Calculation setup: PW91, code PySCF. The table gives minimum direct gaps for 7 crystals that contain oxygen. The input structures are PBEsol-relaxed. Mean atomic mass is fixed by composition and is listed for reference, not as a result.

| crystal | minimum direct gap (eV) | mean atomic mass (u) |
|---|---|---|
| Sr2ZrHfO6 (Amm2) | 3.936 | 54 |
| ZrSnPb2O6 (Pmm2) | 2.249 | 72 |
| HfO2 (P4_2/nmc) | 4.734 | 70 |
| HfSnPb2O6 (Pmm2) | 2.301 | 81 |
| Ba2ZrTiO6 (Fm-3m) | 2.312 | 51 |
| TiO2 (P4_2/nmc) | 2.428 | 27 |
| ZnCdSn2O6 (R3) | 1.342 | 51 |

Minimum direct gap ranges from 1.342 eV for ZnCdSn2O6 to 4.734 eV for HfO2. Knowing the minimum direct gap of a crystal here tells you little about its mean atomic mass. HfSnPb2O6 and Ba2ZrTiO6 have nearly the same minimum direct gap (2.301 eV and 2.312 eV) but clearly different mean atomic mass (81 u and 51 u).